Calculated lattice parameter a and maximum zone-centre phonon frequency without LO shift of crystals of space group P-3m1 that contain nitrogen

The lattice parameter a and maximum zone-centre phonon frequency without LO shift shown here for 7 crystals of space group P-3m1 that contain nitrogen come from revPBE calculations run in SIESTA.

```
crystal  a (Å)  max. phonon at Γ, no LO shift (cm⁻¹)
CrMoN2   2.809                                 619.0
VMoN2    2.826                                 604.7
AlMoN2   2.862                                 693.5
TiMoN2   2.880                                 581.5
RuMoN2   2.912                                 513.3
YSc2N3   3.308                                 595.5
YIn2N3   3.436                                 536.4
```

At 3.436 Å, the lattice parameter a of YIn2N3 is the largest lattice parameter a here. The smallest lattice parameter a is that of CrMoN2, at 2.809 Å. On the whole, a larger lattice parameter a goes along with a lower maximum zone-centre phonon frequency without LO shift in this table. AlMoN2 and CrMoN2 go against the trend. With 2.862 Å against 2.809 Å, AlMoN2 has the larger lattice parameter a, yet its maximum zone-centre phonon frequency without LO shift of 693.5 cm⁻¹ is higher than the 619.0 cm⁻¹ of CrMoN2.